Here are the density, isotopically pure lattice thermal conductivity at 300 K and lattice parameter c I got for 9 crystals of space group I-4m2 that contain arsenic. All values were calculated in GPAW with PBEsol.

| crystal | density (g/cm³) | lattice thermal conductivity at 300 K, single isotopes (W/(m K)) | c (Å) |
|---|---|---|---|
| AlB2AsP2 | 3.42 | 112.0 | 15.2247 |
| Ga2BAs3 | 5.29 | 27.5 | 16.5414 |
| Al2InAs3 | 4.44 | 18.4 | 17.4104 |
| Al3AsP2 | 2.83 | 42.0 | 16.6240 |
| Al2GaAs3 | 4.20 | 35.9 | 17.0357 |
| AlGa2As3 | 4.70 | 29.6 | 17.0380 |
| Al3As2P | 3.28 | 43.1 | 16.8314 |
| B3AsN2 | 4.62 | 118.4 | 12.1311 |
| GaB2SbAs2 | 5.60 | 58.3 | 15.9553 |

The isotopically pure lattice thermal conductivity at 300 K ranged from 18.4 W/(m K) for Al2InAs3 up to 118.4 W/(m K) for B3AsN2. Crystals with a higher isotopically pure lattice thermal conductivity at 300 K mostly had a smaller lattice parameter c. Al2GaAs3 and Ga2BAs3 did not fit this. The isotopically pure lattice thermal conductivity at 300 K of Al2GaAs3 was higher (35.9 W/(m K) against 27.5 W/(m K)), but its lattice parameter c was larger, 17.0357 Å against 16.5414 Å. Averaged over the 4 crystals that contain boron, the isotopically pure lattice thermal conductivity at 300 K was 79.0 W/(m K). For the others the mean was 33.8 W/(m K).